### Overview of density, formation energy, mean nearest-neighbour distance and maximum atomic spin moment for crystals that contain tantalum

This page gives calculated density, formation energy, mean nearest-neighbour distance and maximum atomic spin moment for 7 crystals that contain tantalum. The calculations were done in VASP at the PBEsol level.

| crystal | density (g/cm³) | formation energy (eV/atom) | mean nearest-neighbour distance (Å) | max. spin moment of an atom (μB) |
|---|---|---|---|---|
| Ti2Ta (cubic Laves) | 9.14 | 0.200 | 2.7602 | 0.493 |
| Ti2Ta2Co5Ni (P4mm) | 10.63 | −0.215 | 2.5230 | 1.056 |
| TaNbMn4 (F-43m) | 10.75 | −0.224 | 2.5136 | 0.418 |
| ScTaFeRu (P4mm) | 10.65 | −0.411 | 2.6499 | 0.149 |
| Ta2VRu3Si3 (Amm2) | 10.49 | −0.614 | 2.4728 | 0.318 |
| TaFePb2O6 (Fm-3m) | 9.78 | −1.809 | 2.1530 | 4.001 |
| TiTa2NbO8 (P-1) | 7.65 | −2.812 | 2.0053 | 0.090 |

On the whole, the formation energy and the mean nearest-neighbour distance go up together: a higher formation energy tends to come with a larger mean nearest-neighbour distance. Ti2Ta2Co5Ni and ScTaFeRu go the other way. Although the formation energy of Ti2Ta2Co5Ni (−0.215 eV/atom) is higher than that of ScTaFeRu (−0.411 eV/atom), the mean nearest-neighbour distance of Ti2Ta2Co5Ni (2.5230 Å) is smaller than that of ScTaFeRu (2.6499 Å). The mean nearest-neighbour distance ranges from 2.0053 Å for TiTa2NbO8 up to 2.7602 Å for Ti2Ta.